Computed volume per atom, minimum optical phonon frequency, formation energy and maximum zone-centre phonon frequency without LO shift of crystals of space group P3m1

The following table gives calculated volume per atom, minimum optical phonon frequency, formation energy and maximum zone-centre phonon frequency without LO shift for 6 crystals of space group P3m1. The calculations used PET-OMat-S+D3(BJ) as implemented in UPET.

| crystal | volume per atom (Å³) | min. optical phonon at Γ (cm⁻¹) | formation energy (eV/atom) | max. phonon at Γ, no LO shift (cm⁻¹) |
|---|---|---|---|---|
| ZnGeN2 | 11.7 | 120 | -0.148 | 755 |
| Zn3HgSeS3 | 21.8 | 32 | -0.623 | 337 |
| ZrHfSnS6 | 22.0 | 25 | -1.308 | 361 |
| Ga3InSe2S2 | 24.2 | 21 | -0.594 | 318 |
| Bi3Te2Se | 32.4 | 18 | -0.221 | 155 |
| In8Se5S3 | 28.1 | -31 | -0.526 | 273 |

Of all entries, the largest volume per atom belongs to Bi3Te2Se (32.4 Å³) and the smallest volume per atom to ZnGeN2 (11.7 Å³). Crystals with a higher minimum optical phonon frequency generally have a smaller volume per atom. Bi3Te2Se has a higher minimum optical phonon frequency than In8Se5S3 (18 cm⁻¹ against -31 cm⁻¹), yet its volume per atom is larger, at 32.4 Å³ against 28.1 Å³. Imaginary phonon frequencies are listed as negative values in the table. Their presence shows that the structure is not stable in this form.